For 7 crystals that contain molybdenum we calculated the band gaps with r2SCAN+rVV10, using VASP, and the results are collected in the following table. All structures used here had first been relaxed with rVV10. Note for the mean atomic mass: it comes from the formula alone, not from the calculations.

\begin{tabular}{lrrr}
\hline
crystal & structure & band gap (eV) & mean atomic mass (u) \\
\hline
VMoBr6 & P-31m & 0.00 & 78.29 \\
ZrMoS4 & P2/m & 0.00 & 52.57 \\
WMo3Se12 & Pm & 0.41 & 88.71 \\
WMo3O12 & Pm & 1.73 & 41.48 \\
WMoTe4 & P-6m2 & 0.85 & 131.70 \\
MoTeSe & P-3m1 & 0.55 & 100.84 \\
WMo3S12 & Pm & 0.80 & 53.53 \\
\hline
\end{tabular}

In this table the mean atomic mass and the band gap are not related in any clear way. The mean atomic mass is almost identical for ZrMoS4 and WMo3S12, 52.57 u against 53.53 u, yet their band gaps differ clearly, 0.00 eV against 0.80 eV.